Elemental crystals: volume per atom and density

Below are the volume per atom and density of 7 elemental crystals, as calculated using RPBE in VASP.

```
crystal,volume per atom (Å³),density (g/cm³)
Pd (Pm-3n),16.2,10.9
Mn (I4_1/amd),11.8,7.7
Ge (C2/c),19.8,6.1
Ga (bcc),19.9,5.8
Ge (P4_32_12),22.1,5.4
Si (Ia-3),18.7,2.5
Ca (bcc),44.7,1.5
```

For volume per atom, the extremes are Ca at 44.7 Å³ and Mn at 11.8 Å³, the former being the largest and the latter the smallest in the table. Crystals whose volume per atom is larger mostly show a lower density. Compare Ga with Si: volume per atom 19.9 Å³ against 18.7 Å³, density 5.8 g/cm³ against 2.5 g/cm³. Here the larger volume per atom comes with a higher density, contrary to the tendency. Ga takes up more volume per atom than Si yet has the higher density. This is due to its heavier atoms, averaging 70 u as opposed to 28 u.